Using FLEUR with WC, I obtained effective hole mass and band gap for 9 crystals of space group Pm-3m. These are listed in the table. The crystal structures were relaxed beforehand with PBEsol. The mean atomic mass is given by the formula and was not part of the calculations.

```json
[
  {"crystal": "Cs4ClF3", "mean atomic mass (u)": 78.01, "hole mass (mₑ)": 1.86, "band gap (eV)": 5.1},
  {"crystal": "Cs3KF4", "mean atomic mass (u)": 64.23, "hole mass (mₑ)": 1.66, "band gap (eV)": 5.3},
  {"crystal": "Rb4IF3", "mean atomic mass (u)": 65.72, "hole mass (mₑ)": 1.08, "band gap (eV)": 4.4},
  {"crystal": "Na8SeS3", "mean atomic mass (u)": 29.92, "hole mass (mₑ)": 0.89, "band gap (eV)": 2.3},
  {"crystal": "Cs4HF3", "mean atomic mass (u)": 73.71, "hole mass (mₑ)": 0.55, "band gap (eV)": 2.7},
  {"crystal": "Sr4TeS3", "mean atomic mass (u)": 71.78, "hole mass (mₑ)": 0.41, "band gap (eV)": 2.0},
  {"crystal": "Sr3PbTe4", "mean atomic mass (u)": 122.56, "hole mass (mₑ)": 0.38, "band gap (eV)": 1.3},
  {"crystal": "Ca3BiCl3", "mean atomic mass (u)": 62.22, "hole mass (mₑ)": 0.31, "band gap (eV)": 1.7},
  {"crystal": "BaPb3Se4", "mean atomic mass (u)": 134.35, "hole mass (mₑ)": 0.14, "band gap (eV)": 0.4}
]
```

Sorting by band gap shows a tendency: the crystals with a larger band gap mostly have a larger effective hole mass. This does not hold for Cs3KF4 and Cs4ClF3. Although Cs3KF4 has the larger band gap (5.3 eV against 5.1 eV), its effective hole mass of 1.66 mₑ is smaller than that of Cs4ClF3, 1.86 mₑ. Among the entries, 4 crystals contain fluorine. Their mean effective hole mass comes to 1.29 mₑ, while the remaining crystals give 0.43 mₑ.